### Sheets that contain selenium: electron affinity and minimum direct gap

The table below lists the electron affinity and minimum direct gap of 6 sheets that contain selenium, which we calculate with vdW-DF-C09 in SIESTA.

```
crystal           form  electron affinity (eV)  minimum direct gap (eV)
GeSe      single layer                     3.5                      1.2
WMoSe4    single layer                     3.9                      1.6
MoSe2         2 layers                     4.1                      1.5
PtSe2         2 layers                     4.8                      0.9
ZrHf2Se6      2 layers                     5.2                      0.5
Sn3Se2S4      2 layers                     5.5                      0.8
```

The electron affinity and the minimum direct gap largely run against each other: a larger electron affinity usually comes with a smaller minimum direct gap. Compared with GeSe, WMoSe4 has a larger electron affinity, 3.9 eV against 3.5 eV, but a minimum direct gap that is larger, 1.6 eV against 1.2 eV. Sn3Se2S4 has the largest electron affinity in the table, 5.5 eV, and GeSe has the smallest, 3.5 eV.